# Comparing minimum direct gaps among crystals of space group R-3m

Using FLEUR with LDA (VWN), the minimum direct gaps were calculated for 12 crystals of space group R-3m, and the results are gathered in the table. All calculations start from structures that had already been relaxed with r2SCAN+D3(BJ). Only the mean atomic mass is not computed here. It is fixed by the formula of each crystal.

\begin{tabular}{lrr}
\hline
crystal & mean atomic mass (u) & minimum direct gap (eV) \\
\hline
Bi2Te3 & 160.2 & 0.34 \\
SnS2 & 60.9 & 1.50 \\
ZrS2 & 51.8 & 1.38 \\
Bi2S3 & 102.8 & 0.60 \\
La2GeI2 & 120.8 & 0.33 \\
In2S3 & 65.2 & 0.87 \\
La2GeBr2 & 102.1 & 0.41 \\
GaS & 50.9 & 1.35 \\
Bi2Te2S & 141.0 & 0.25 \\
CdCl2 & 61.1 & 3.38 \\
CdBr2 & 90.7 & 2.66 \\
HfS2 & 80.9 & 1.83 \\
\hline
\end{tabular}

Of all entries, CdCl2 shows the largest minimum direct gap, 3.38 eV, and Bi2Te2S the smallest, 0.25 eV. Broadly, crystals with a higher mean atomic mass tend to have a smaller minimum direct gap. CdBr2 does not fit this tendency: its mean atomic mass is higher than that of GaS (90.7 u against 50.9 u), yet its minimum direct gap is larger (2.66 eV against 1.35 eV).